For each of 10 crystals with the spinel structure that contain tellurium, the table gives the density and volume per atom as calculated with PBEsol in VASP 6.6.1.

```
crystal   density (g/cm³)  volume per atom (Å³)
Cr2CdTe4              6.4                27.074
LiTi2Te4              5.5                26.304
Ni2AgTe4              7.5                23.415
AgMo2Te4              7.1                26.882
Co2NiTe4              8.0                20.260
CuRh2Te4              7.9                23.273
Mn2AgTe4              6.8                25.501
FeNi2Te4              7.9                20.616
Cr2AgTe4              6.7                25.611
Ni2CuTe4              7.5                21.809
```

Of the crystals listed, Cr2CdTe4 has the largest volume per atom (27.074 Å³) and Co2NiTe4 the smallest (20.260 Å³). The table shows a broad inverse relation between density and volume per atom: a higher density usually accompanies a smaller volume per atom.

A deviation: AgMo2Te4 has density 7.1 g/cm³ and volume per atom 26.882 Å³, while Cr2AgTe4 has density 6.7 g/cm³ and volume per atom 25.611 Å³. Although the density of AgMo2Te4 is higher, its volume per atom is larger. The crystal AgMo2Te4 has the larger volume per atom, yet it is the denser of the two. This follows from the heavier atoms of AgMo2Te4: their mean mass is 115.7 u, against 103.2 u for Cr2AgTe4. Crystals that contain nickel (4 in the table) average 21.525 Å³ in volume per atom, against 25.774 Å³ for the others.